## Calculated values of change in volume per atom and distance to the site's neighbours for point defects in crystals that contain germanium

The table collects the calculated change in volume per atom and distance to the site's neighbours of 11 point defects in crystals that contain germanium, obtained with r2SCAN+rVV10 as implemented in the unnamed plane-wave code.

```
crystal,crystal structure,defect,change in volume (%),mean distance to neighbours (Å)
Ge4SnTe4S,R3m,"I-doped, cell of 30 atoms",0.7,3.03
Ge4TeSe2S,Pm,"I-doped, cell of 32 atoms",-0.8,3.01
Ge4TeSeS2,Pm,"I-doped, cell of 32 atoms",-0.7,3.00
GeSb2Te2Se2,R3m,"S-doped, cell of 28 atoms",-0.6,2.97
Pt2Ge,P-62m,"Au-doped, cell of 27 atoms",0.6,2.86
Ni2Ge,P6_3/mmc,"Pt-doped, cell of 36 atoms",1.4,2.65
GeSn,wurtzite,5.56% P,0.2,2.63
Ge,P4_32_12,"Ni-doped, cell of 48 atoms",-0.8,2.34
PdGeS3,C2/m,25% Pt,0.2,2.33
GeSn6C5,P3m1,16.7% Ga,-3.8,2.08
La2MgGeO6,R-3,"Ga-doped, cell of 70 atoms",0.4,1.96
```

- The largest distance to the site's neighbours in the table is found for I-doped Ge4SnTe4S (3.03 Å), and the smallest distance to the site's neighbours for Ga-doped La2MgGeO6 (1.96 Å).
- When the crystals are compared by distance to the site's neighbours, no consistent pattern in the change in volume per atom emerges.
- The 4 crystals that contain tellurium have a mean distance to the site's neighbours of 3.00 Å, compared with 2.41 Å for the remaining crystals.